## Maximum gap near the Fermi level, defect formation energy and maximum shift of a host atom of point defects in crystals that contain niobium

Listed below are 6 point defects in crystals that contain niobium with their maximum gap near the Fermi level, defect formation energy and maximum shift of a host atom, all calculated in the unnamed plane-wave code with PBE.

| crystal | crystal structure | defect | max. gap near the Fermi level (eV) | defect formation energy (eV) | max. shift of a host atom (Å) |
|---|---|---|---|---|---|
| TaNbAl2O8 | Pnc2 | Al vacancy (site 2 of 2), cell of 47 atoms | 2.979 | 11.465 | 0.25 |
| Na2TaNbO6 | R3 | Na vacancy (site 2 of 2), cell of 39 atoms | 2.604 | 4.218 | 0.12 |
| LiNbO3 | R3c | Nb-on-Li antisite, cell of 40 atoms | 2.473 | 2.473 | 0.16 |
| TaNbAl2Pb4O12 | I4/mmm | Al interstitial, cell of 41 atoms | 1.116 | 2.240 | 0.65 |
| Li2TaNbO6 | R3 | Li interstitial, cell of 41 atoms | 3.111 | −0.361 | 0.45 |
| TaNb2BiO10 | Amm2 | O vacancy (site 3 of 6), cell of 27 atoms | 1.576 | −0.890 | 2.60 |

The maximum shift of a host atom mostly falls as the defect formation energy rises across the table. Compared with the Na vacancy in Na2TaNbO6, the Al vacancy in TaNbAl2O8 has the higher defect formation energy (11.465 eV against 4.218 eV) and still the larger maximum shift of a host atom (0.25 Å against 0.12 Å). The largest maximum shift of a host atom is found for the O vacancy in TaNb2BiO10 and the smallest for the Na vacancy in Na2TaNbO6, with 2.60 Å and 0.12 Å. All defects are treated as neutral. Their energies refer to atoms exchanged with the pure elements.